We run UPET 0.3.1 with PET-OMAD-S on 9 crystals of two elements and report their calculated longitudinal speed of sound and elastic constant C11 in the table.

```
crystal    structure  longitudinal speed of sound (km/s)  C11 (GPa)
GeO2            Pa-3                                 8.3      456.0
Sn3N4           P31c                                 5.7      185.9
WS3           P6/mmm                                 5.4      151.4
ScPd3     Cu3Au type                                 4.8      200.9
SrH2        fluorite                                 4.6       64.1
PtSi2       fluorite                                 4.5      175.5
GaPd       CsCl type                                 4.3      166.3
YAu2          I4/mmm                                 3.5      134.0
HgTe     zinc blende                                 2.5       42.5
```

GeO2 shows the highest elastic constant C11 in the table (456.0 GPa), while HgTe shows the lowest (42.5 GPa). Crystals with a higher longitudinal speed of sound mostly have a higher elastic constant C11 as well. WS3 and PtSi2 run against this tendency: WS3 has the higher longitudinal speed of sound of the two (5.4 km/s against 4.5 km/s), yet its elastic constant C11, 151.4 GPa, is lower than that of PtSi2, 175.5 GPa.